### Basal-plane product of resistivity and mean free path, mean nearest-neighbour distance, c-axis Drude plasma energy and density computed for crystals of three elements

The table lists the basal-plane product of resistivity and mean free path, mean nearest-neighbour distance, c-axis Drude plasma energy and density of 8 crystals of three elements. All values were calculated with r2SCAN in the unnamed code.

```
crystal,structure,basal-plane product of resistivity and mean free path (×10⁻¹⁶ Ω m²),mean nearest-neighbour distance (Å),c-axis Drude plasma energy (eV),density (g/cm³)
Sc3AlCu2,P4/mmm,11.22,2.810,3.4,4.5
TiWC2,P-4m2,10.00,2.017,3.9,8.2
LaZnSi,P6_3/mmc,15.75,2.711,2.8,5.7
TiMoSi4,P4/mmm,12.74,2.616,3.5,5.2
ZrNiGe,P6_3mc,59.92,2.501,1.1,7.8
TaRhW2,P4/mmm,6.65,2.673,5.4,16.9
CuAg2Sn,I-4m2,12.56,2.875,5.9,9.5
ZrNbN2,P-6m2,19.26,2.232,5.3,7.8
```

Across the table, the density is highest for TaRhW2 and lowest for Sc3AlCu2. The two values are 16.9 g/cm³ and 4.5 g/cm³. Where the c-axis Drude plasma energy is higher, the density is usually higher as well. One exception concerns TiMoSi4 and ZrNiGe. Of the two, TiMoSi4 has the higher c-axis Drude plasma energy, at 3.5 eV compared with 1.1 eV. Its density of 5.2 g/cm³ is nevertheless lower than the 7.8 g/cm³ found for ZrNiGe.